A table of net spin moment per atom, density, degree of spin polarisation near the Fermi level and mean nearest-neighbour distance for crystals of three elements

We calculated the net spin moment per atom, density, degree of spin polarisation near the Fermi level and mean nearest-neighbour distance of 6 crystals of three elements with PBEsol in SIESTA 5.4.2, and the results are listed below.

| crystal | structure | net moment per atom (μB) | density (g/cm³) | degree of spin polarisation (%) | mean nearest-neighbour distance (Å) |
|---|---|---|---|---|---|
| NiHgF3 | cubic perovskite | 0.395 | 8.5 | 21.10 | 2.137 |
| GaFe2P | P2_1 | 0.509 | 7.7 | 73.31 | 2.249 |
| CoCu4Ag | Cm | 0.236 | 9.6 | 65.61 | 2.522 |
| MnZn2Au | P4/mmm | 0.673 | 11.4 | 38.49 | 2.629 |
| Co3Ag3Sn2 | Pmm2 | 0.524 | 9.9 | 66.03 | 2.638 |
| MnFePd2 | I-4m2 | 1.874 | 9.8 | 57.26 | 2.647 |

Of all the crystals in the table, MnZn2Au has the highest density at 11.4 g/cm³, while GaFe2P has the lowest density at 7.7 g/cm³. As a rule of thumb, the mean nearest-neighbour distance tends to be larger where the density is higher. There are exceptions. Not all crystals follow this pattern. The density is higher for MnZn2Au (11.4 g/cm³) than for MnFePd2 (9.8 g/cm³), whereas the mean nearest-neighbour distance of MnZn2Au (2.629 Å) is smaller than that of MnFePd2 (2.647 Å).